Calculated volume per atom and shear modulus of crystals of two elements

Each row of the table is one of 11 crystals of two elements. The columns give volume per atom and shear modulus, calculated with MACE-MPA-0 and the program MACE 0.3.16.

| crystal | structure | volume per atom (Å³) | shear modulus (GPa) |
|---|---|---|---|
| SrI2 | fluorite | 43.479 | 4.58 |
| HgF2 | fluorite | 15.195 | 12.46 |
| SiSn3 | Fmm2 | 33.102 | 12.93 |
| Li3Pb | Fm-3m | 19.185 | 14.99 |
| CdTe | P3_121 | 32.174 | 16.97 |
| PaN | wurtzite | 18.871 | 32.44 |
| NbAl12 | Im-3 | 16.902 | 38.17 |
| ZnNi | CsCl type | 12.071 | 38.20 |
| YB6 | Pm-3m | 9.948 | 50.34 |
| BeCo | CsCl type | 8.655 | 101.24 |
| Co2Ir | C2/m | 12.388 | 134.39 |

Of all the crystals, Co2Ir has the highest shear modulus, with 134.39 GPa. At the other end stands SrI2, with 4.58 GPa. There is a general trend between the shear modulus and the volume per atom. It is not strict, but a higher shear modulus mostly means a smaller volume per atom. An exception to the trend: CdTe has a higher shear modulus than HgF2 (16.97 GPa against 12.46 GPa), but a larger volume per atom (32.174 Å³ against 15.195 Å³).